# Mean nearest-neighbour distances computed for crystals that contain tungsten

Calculations with PET-OMat-S in UPET yielded the mean nearest-neighbour distances of 10 crystals that contain tungsten, which are listed below. Unlike the other columns, the mean atomic mass is determined by the formula alone and is not a result of the calculations.

| crystal | structure | mean atomic mass (u) | mean nearest-neighbour distance (Å) |
|---|---|---|---|
| TaW4 | C2/m | 183 | 2.75 |
| WMo | R-3m | 140 | 2.72 |
| TiCuW2 | R3m | 120 | 2.75 |
| Nb2WMo2 | R-3m | 112 | 2.76 |
| HfTa2W3C6 | Pm | 97 | 2.19 |
| ZrTiWC | P-6m2 | 84 | 2.37 |
| Zr2Fe8WMo | P3m1 | 76 | 2.53 |
| Ti3W3C5 | Cm | 69 | 2.08 |
| Hf2TiWO8 | Pm | 60 | 2.04 |
| WMoTeO9 | P-3m1 | 46 | 1.91 |

There is a tendency for the mean nearest-neighbour distance to increase along with the mean atomic mass: crystals with a higher mean atomic mass mostly have a larger mean nearest-neighbour distance. Not all crystals follow this pattern. The mean atomic mass is higher for WMo (140 u) than for Nb2WMo2 (112 u), whereas the mean nearest-neighbour distance of WMo (2.72 Å) is smaller than that of Nb2WMo2 (2.76 Å). The mean nearest-neighbour distance ranges from 1.91 Å for WMoTeO9 to 2.76 Å for Nb2WMo2.